Given: the minimum direct gap and density of 11 crystals that contain arsenic, as calculated with PBE in VASP.

```
crystal	structure	minimum direct gap (eV)	density (g/cm³)
Bi2AsPO8	C2	3.566	6.1
In2B2SbAs2P	C2	0.216	5.5
Sn3As4	P-43m	0.487	5.4
Ba3AsPO8	R3m	4.328	5.2
AlIn4AsP4	Imm2	0.565	4.4
Al3Ga3As5N	Pmm2	0.537	4.4
KLaAl2As2	Pm	0.247	3.3
LiGaAsCl	I2_12_12_1	1.189	3.3
AlAsO4	P3_121	3.914	3.1
Mg2AsF	R3m	1.008	3.1
Al10SbAsP8	Pm	0.447	2.7
```

Bi2AsPO8 has the highest density in the table, 6.1 g/cm³. Al10SbAsP8 has the lowest density, 2.7 g/cm³. The minimum direct gap gives no clear guide to the density here. For the 5 crystals that contain aluminium, the mean density is 3.6 g/cm³. For the rest it is 4.8 g/cm³. PBE usually overestimates volumes slightly. The densities are then slightly too low.